For 6 crystals of space group Pmmm that contain gold, Fermi velocity, formation energy and density of states near the Fermi level were calculated with PBEsol using Quantum ESPRESSO and are tabulated below.

\begin{tabular}{lrrr}
\hline
crystal & mean Fermi velocity (×10⁵ m/s) & formation energy (eV/atom) & DOS within 0.2 eV of the Fermi level (states/eV per atom) \\
\hline
Fe2CoAu & 3.29 & 0.0969 & 0.7 \\
Ni3Au & 2.05 & 0.0938 & 1.5 \\
InNiAu2 & 5.01 & -0.0926 & 0.6 \\
InCuAu2 & 11.19 & -0.0953 & 0.3 \\
AlCu2Au & 9.47 & -0.1935 & 0.3 \\
InAu2Pd & 6.41 & -0.3029 & 0.5 \\
\hline
\end{tabular}

A higher formation energy tends to go with a higher density of states near the Fermi level, with some exceptions. InCuAu2 is an exception: its formation energy is higher than that of InAu2Pd (-0.0953 eV/atom against -0.3029 eV/atom), yet its density of states near the Fermi level is lower (0.3 states/eV per atom against 0.5 states/eV per atom).